## Elastic constant C11, shear modulus and density in a set of crystals of space group P3m1

Each row is one of 9 crystals of space group P3m1. The elastic constant C11, shear modulus and density come from calculations with PET-MAD-S 1.6. The program was UPET.

| crystal | C11 (GPa) | shear modulus (GPa) | density (g/cm³) |
|---|---|---|---|
| CdSiBi2 | 47.71 | 8 | 6.70 |
| CdSiAs2 | 82.91 | 23 | 4.84 |
| GaIn3Sb2As2 | 86.74 | 26 | 5.57 |
| Zn2CdHgS4 | 89.22 | 21 | 5.27 |
| Ga2InSbP2 | 95.17 | 30 | 4.93 |
| Ga2BSb3 | 111.12 | 38 | 5.69 |
| Ga3AsPN | 154.68 | 49 | 5.07 |
| Ga2BP3 | 188.54 | 68 | 3.90 |
| TaNbC | 395.69 | 94 | 11.34 |

The highest density belongs to TaNbC, with 11.34 g/cm³. The lowest density belongs to Ga2BP3, with 3.90 g/cm³. Knowing the shear modulus of a crystal here does not help to guess its density. Take the averages. The 5 crystals that contain gallium come to 5.03 g/cm³ in density, and the rest to 7.04 g/cm³.